The table reports effective electron mass, volume per atom, band gap and formation energy for 10 crystals that contain nitrogen. These values were not measured but calculated, with MS2 in GPAW.

```
crystal	structure	electron mass (mₑ)	volume per atom (Å³)	band gap (eV)	formation energy (eV/atom)
InBN2	P-4m2	0.166	9.879	0.9	0.01
GaBN2	P3m1	0.344	8.801	3.1	-0.38
Be2InN2Cl	P-6m2	0.288	11.072	1.1	-0.39
HfPbN2	P4/nmm	0.181	15.883	0.6	-0.68
Al4SeCN2	I-42m	0.225	13.160	0.7	-0.79
LaBe2N2Cl	P-6m2	0.819	12.673	1.6	-0.85
NaCNO	R3m	0.636	14.000	4.8	-0.91
ScAl2InN4	P4mm	0.329	10.319	0.9	-0.98
YBe2N2Cl	P-6m2	1.127	11.690	1.3	-1.04
LuBe2N2Cl	P-6m2	0.949	11.215	1.1	-1.09
```

The effective electron mass is largest for YBe2N2Cl (1.127 mₑ) and smallest for InBN2 (0.166 mₑ). An inverse relation between effective electron mass and formation energy is seen: the crystals with a larger effective electron mass mostly show a lower formation energy. The tendency does not hold for GaBN2 and Al4SeCN2. With an effective electron mass of 0.344 mₑ, GaBN2 exceeds Al4SeCN2 (0.225 mₑ), but its formation energy, −0.38 eV/atom, is higher than that of Al4SeCN2, −0.79 eV/atom. LaBe2N2Cl and ScAl2InN4 likewise run counter to the trend, since for LaBe2N2Cl a larger effective electron mass (0.819 mₑ versus 0.329 mₑ) is accompanied by a higher formation energy (−0.85 eV/atom versus −0.98 eV/atom). For the remaining crystals the mean effective electron mass is 0.314 mₑ, whereas for the 4 crystals that contain chlorine it is 0.796 mₑ. It should be kept in mind that such calculations do not establish whether each of these crystals can be synthesized. Some are known only as computed structures.